We calculate the transverse speed of sound and heat capacity at 300 K of 6 crystals that contain aluminium with PET-OMAD-S, using UPET 0.3.1, and collect the results in the table below.

```json
[
  {"crystal": "LaAl2 (cubic Laves)", "transverse speed of sound (km/s)": 2.5, "isobaric heat capacity at 300 K (J/(K·mol of atoms))": 24.0},
  {"crystal": "AlNiCu2 (P2/m)", "transverse speed of sound (km/s)": 2.7, "isobaric heat capacity at 300 K (J/(K·mol of atoms))": 23.4},
  {"crystal": "Al2GaSbAs2 (I-4m2)", "transverse speed of sound (km/s)": 2.7, "isobaric heat capacity at 300 K (J/(K·mol of atoms))": 22.8},
  {"crystal": "Al2InAs3 (Imm2)", "transverse speed of sound (km/s)": 2.6, "isobaric heat capacity at 300 K (J/(K·mol of atoms))": 22.8},
  {"crystal": "YScAlN3 (P3m1)", "transverse speed of sound (km/s)": 4.8, "isobaric heat capacity at 300 K (J/(K·mol of atoms))": 19.5},
  {"crystal": "Sc3AlN4 (Imm2)", "transverse speed of sound (km/s)": 4.6, "isobaric heat capacity at 300 K (J/(K·mol of atoms))": 18.4}
]
```

The heat capacity at 300 K and the transverse speed of sound mostly move in opposite directions: where the heat capacity at 300 K is higher, the transverse speed of sound is usually lower. Compare AlNiCu2 and Al2InAs3: the heat capacity at 300 K is 23.4 J/(K·mol of atoms) for AlNiCu2 and 22.8 J/(K·mol of atoms) for Al2InAs3, while the transverse speed of sound is 2.7 km/s and 2.6 km/s. So AlNiCu2 has the higher heat capacity at 300 K but a higher transverse speed of sound. The transverse speed of sound is highest for YScAlN3, at 4.8 km/s, and lowest for LaAl2, at 2.5 km/s.